### Table of mean nearest-neighbour distance, surface energy and density of states near the Fermi level for films with (111) faces

This table covers 13 films with (111) faces. For each, it gives the mean nearest-neighbour distance, surface energy and density of states near the Fermi level. We calculated them with PBEsol in VASP 6.6.1.

| crystal | crystal structure | film | mean nearest-neighbour distance (Å) | surface energy (J/m²) | DOS within 0.2 eV of the Fermi level (states/eV per atom) |
|---|---|---|---|---|---|
| LaTl3(111) | Cu3Au type | 8.3 Å | 3.29 | 0.7 | 1.00 |
| Al3Rh(111) | Cu3Au type | 13.3 Å | 2.62 | 0.8 | 0.29 |
| Co(111) | fcc | 18.0 Å | 2.42 | 2.5 | 1.08 |
| Ag3Pt(111) | Cu3Au type | 9.3 Å | 2.80 | 1.2 | 0.28 |
| VZn3(111) | Cu3Au type | 8.7 Å | 2.55 | 2.0 | 1.05 |
| Cu(111) | fcc | 12.3 Å | 2.51 | 1.6 | 0.31 |
| AuPd3(111) | Cu3Au type | 9.1 Å | 2.76 | 1.5 | 1.52 |
| Ni3Pt(111) | Cu3Au type | 4.2 Å | 2.48 | 2.1 | 1.75 |
| FePt3(111) | Cu3Au type | 4.5 Å | 2.61 | 1.9 | 1.18 |
| Te(111) | Pm-3m | 3.6 Å | 2.82 | 0.6 | 0.80 |
| TaCo3(111) | Cu3Au type | 10.4 Å | 2.49 | 3.1 | 1.40 |
| Ru3Sb(111) | Cu3Au type | 9.0 Å | 2.65 | 1.4 | 1.62 |
| Be2B(111) | antifluorite | 7.9 Å | 1.92 | 1.9 | 0.17 |

There is an inverse trend between the surface energy and the mean nearest-neighbour distance. Crystals with a higher surface energy mostly show a smaller mean nearest-neighbour distance. TaCo3(111) and Be2B(111) go against this trend. TaCo3(111) has the higher surface energy of the two, 3.1 J/m² against 1.9 J/m². Yet its mean nearest-neighbour distance is larger: 2.49 Å against 1.92 Å. TaCo3(111) has the highest surface energy in the table, 3.1 J/m². Te(111) has the lowest, 0.6 J/m².